# Elastic constant C44 and bulk modulus for a set of crystals of space group P3m1 that contain silicon

The table below gives elastic constant C44 and bulk modulus for 9 crystals of space group P3m1 that contain silicon, calculated with PET-MAD-S 1.6 using UPET.

```
crystal     C44 (GPa)  bulk modulus (GPa)
CdSiBi2            11               37.58
ZnSiBi2            17               42.03
Si3Ge9Sn4          27               57.39
SiGe7              34               64.93
Si6Ge9Sn           36               71.19
Si2Ge2PbC          39               78.76
NbSi3Ge2C2         32              119.21
HfWSi             102              155.18
WMoSiB            207              236.44
```

As a rule, the elastic constant C44 is higher where the bulk modulus is higher. This is a tendency, not a strict law. NbSi3Ge2C2 and Si6Ge9Sn are an example where the tendency fails: the bulk modulus of NbSi3Ge2C2 is higher (119.21 GPa against 71.19 GPa), and still its elastic constant C44, 32 GPa, is lower than the 36 GPa found for Si6Ge9Sn.